### Distance to the site's neighbours, maximum atomic spin moment, gap between filled and empty levels and substitution energy of point defects in crystals that contain vanadium

We calculated the distance to the site's neighbours, maximum atomic spin moment, gap between filled and empty levels and substitution energy of 8 point defects in crystals that contain vanadium with PBEsol, using the unnamed plane-wave code, and collected the results in the table.

\begin{tabular}{lrrrrrr}
\hline
crystal & crystal structure & defect & mean distance to neighbours (Å) & max. spin moment of an atom (μB) & gap between filled and empty levels (eV) & substitution energy (eV) \\
\hline
BiVO4 & I4\_1/amd & W-doped, cell of 36 atoms & 1.7742 & 0.192 & 0.000 & 2.13 \\
ScV2AgO7 & C2 & W-doped, cell of 33 atoms & 1.8058 & 0.244 & 0.000 & 1.81 \\
Ta3VO10 & Amm2 & Mo-doped, cell of 42 atoms & 1.8659 & 0.519 & 0.039 & 2.57 \\
Sr3V2O8 & R-3m & Hf-doped, cell of 26 atoms & 1.9129 & 0.225 & 0.068 & 2.13 \\
HfTi2VO8 & P2 & Sb-doped, cell of 48 atoms & 2.0069 & 0.850 & 0.000 & 6.43 \\
MgVO3 & Cmcm & S-doped, cell of 40 atoms & 2.0498 & 0.903 & 0.515 & 3.47 \\
LuVO4 & I4\_1/amd & P-doped, cell of 36 atoms & 2.1061 & 0.323 & 0.281 & 6.93 \\
MgVO2 & C2/m & Sr-doped, cell of 32 atoms & 2.3157 & 2.076 & 0.000 & 1.56 \\
\hline
\end{tabular}

Among these crystals, W-doped BiVO4 has the smallest maximum atomic spin moment (0.192 μB) and Sr-doped MgVO2 the largest (2.076 μB). There is a clear tendency in the table. Crystals whose maximum atomic spin moment is larger usually have a distance to the site's neighbours that is larger. One pair that goes against it is Sb-doped HfTi2VO8 (maximum atomic spin moment 0.850 μB, distance to the site's neighbours 2.0069 Å) and P-doped LuVO4 (maximum atomic spin moment 0.323 μB, distance to the site's neighbours 2.1061 Å). Sb-doped HfTi2VO8 has the larger maximum atomic spin moment, yet its distance to the site's neighbours is smaller.